The table below gives the density and volume per atom of 14 crystals of two elements, which I calculated with RPBE+D4 in the unnamed plane-wave code. Note on the table: the mean atomic mass is taken from the formula and is not a calculated quantity.

```json
[
  {"crystal": "NaCl", "structure": "rock salt", "density (g/cm³)": 2.07, "volume per atom (Å³)": 23.4, "mean atomic mass (u)": 29.2},
  {"crystal": "LiCl", "structure": "rock salt", "density (g/cm³)": 2.12, "volume per atom (Å³)": 16.6, "mean atomic mass (u)": 21.2},
  {"crystal": "LiF", "structure": "CsCl type", "density (g/cm³)": 2.52, "volume per atom (Å³)": 8.6, "mean atomic mass (u)": 13.0},
  {"crystal": "SiC", "structure": "P6_3mc", "density (g/cm³)": 3.27, "volume per atom (Å³)": 10.2, "mean atomic mass (u)": 20.0},
  {"crystal": "ZnSe", "structure": "zinc blende", "density (g/cm³)": 5.33, "volume per atom (Å³)": 22.5, "mean atomic mass (u)": 72.2},
  {"crystal": "Cu2O", "structure": "Pn-3m", "density (g/cm³)": 6.16, "volume per atom (Å³)": 12.8, "mean atomic mass (u)": 47.7},
  {"crystal": "MoSi2", "structure": "P6_222", "density (g/cm³)": 6.51, "volume per atom (Å³)": 12.9, "mean atomic mass (u)": 50.7},
  {"crystal": "CoO", "structure": "R-3m", "density (g/cm³)": 6.57, "volume per atom (Å³)": 9.5, "mean atomic mass (u)": 37.5},
  {"crystal": "NiO", "structure": "rock salt", "density (g/cm³)": 6.58, "volume per atom (Å³)": 9.4, "mean atomic mass (u)": 37.3},
  {"crystal": "ZrN", "structure": "rock salt", "density (g/cm³)": 7.37, "volume per atom (Å³)": 11.8, "mean atomic mass (u)": 52.6},
  {"crystal": "HgTe", "structure": "zinc blende", "density (g/cm³)": 7.78, "volume per atom (Å³)": 35.0, "mean atomic mass (u)": 164.1},
  {"crystal": "PbO2", "structure": "fluorite", "density (g/cm³)": 10.19, "volume per atom (Å³)": 13.0, "mean atomic mass (u)": 79.7},
  {"crystal": "TaC", "structure": "rock salt", "density (g/cm³)": 14.50, "volume per atom (Å³)": 11.1, "mean atomic mass (u)": 96.5},
  {"crystal": "TaN", "structure": "NiAs type", "density (g/cm³)": 15.11, "volume per atom (Å³)": 10.7, "mean atomic mass (u)": 97.5}
]
```

Crystals with a higher density mostly have a higher mean atomic mass as well. NiO and ZnSe go against this: NiO has the higher density of the two (6.58 g/cm³ against 5.33 g/cm³), yet its mean atomic mass is lower (37.3 u against 72.2 u). Although ZnSe has heavier atoms than NiO, its density is lower. This follows from the volume per atom, which is 22.5 Å³ for ZnSe and 9.4 Å³ for NiO. The larger volume outweighs the larger mass. There is a further exception in my results. For LiF I obtain a density of 2.52 g/cm³ and a mean atomic mass of 13.0 u, whereas for NaCl the values are 2.07 g/cm³ and 29.2 u. So LiF has the higher density, yet its mean atomic mass is lower than that of NaCl. Despite its heavier atoms, NaCl is less dense than LiF, because its atoms take up more room (23.4 Å³ against 8.6 Å³ per atom). With density equal to mean atomic mass over volume per atom, the volume difference decides the comparison.